This entry gives the calculated substitution energy, distance to the site's neighbours and change in volume per atom for 14 gallium-doped crystals that contain zinc, obtained with PET-OMAD-S in UPET.

```
crystal     crystal structure                                                               defect  substitution energy (eV)  mean distance to neighbours (Å)  change in volume (%)
ZnAg2SiO4                  Pc                                           Ga-doped, cell of 32 atoms                      4.27                           1.8484                  1.08
MgZn2S3                  P3m1   Ga-doped, +1% biaxial strain in the (0001) plane, cell of 24 atoms                      1.13                           2.3300                  0.68
Zn3SeS2                  Imm2                                           Ga-doped, cell of 30 atoms                      0.84                           2.3660                  0.64
CdZnS2                  P-4m2                                           Ga-doped, cell of 32 atoms                      0.37                           2.3160                 -0.84
ZnCu2GeTe4                I-4                                           Ga-doped, cell of 32 atoms                      0.31                           2.6563                  0.72
ZnCdHg2Te4                I-4                                           Ga-doped, cell of 32 atoms                      0.27                           2.6652                 -0.71
ZnAl4Pd                  I222  Ga-doped, −1.2% biaxial strain in the (100) plane, cell of 24 atoms                      0.07                           2.6432                  0.40
LuZnInNi                F-43m                                           Ga-doped, cell of 32 atoms                     -0.05                           2.8261                  0.38
Zn2Al5                   C2/m  Ga-doped, +1.5% biaxial strain in the (001) plane, cell of 35 atoms                     -0.06                           2.8648                  0.17
ZnO                 rock salt                                           Ga-doped, cell of 32 atoms                     -0.11                           2.0391                  0.60
ZnGeO3                    R3c                                           Ga-doped, cell of 40 atoms                     -0.31                           1.9418                  0.52
VZn3               Cu3Au type                                           Ga-doped, cell of 32 atoms                     -0.57                           2.6702                  0.17
Cu2ZnSnS4               I-42m                                           Ga-doped, cell of 32 atoms                     -0.78                           2.2985                 -1.71
Zn2CdO3                  P3m1                                           Ga-doped, cell of 24 atoms                     -2.03                           1.8774                 -2.17
```

Crystals with a higher substitution energy tend to have a larger change in volume per atom as well, though not in every case. One exception involves Ga-doped CdZnS2 and Ga-doped ZnO. The substitution energy of Ga-doped CdZnS2 (0.37 eV) exceeds that of Ga-doped ZnO (-0.11 eV), while its change in volume per atom (-0.84 %) is smaller than that of Ga-doped ZnO (0.60 %). The change in volume per atom ranges from -2.17 % for Ga-doped Zn2CdO3 to 1.08 % for Ga-doped ZnAg2SiO4.

The defects are neutral, and their energies refer to atoms exchanged with the pure elements.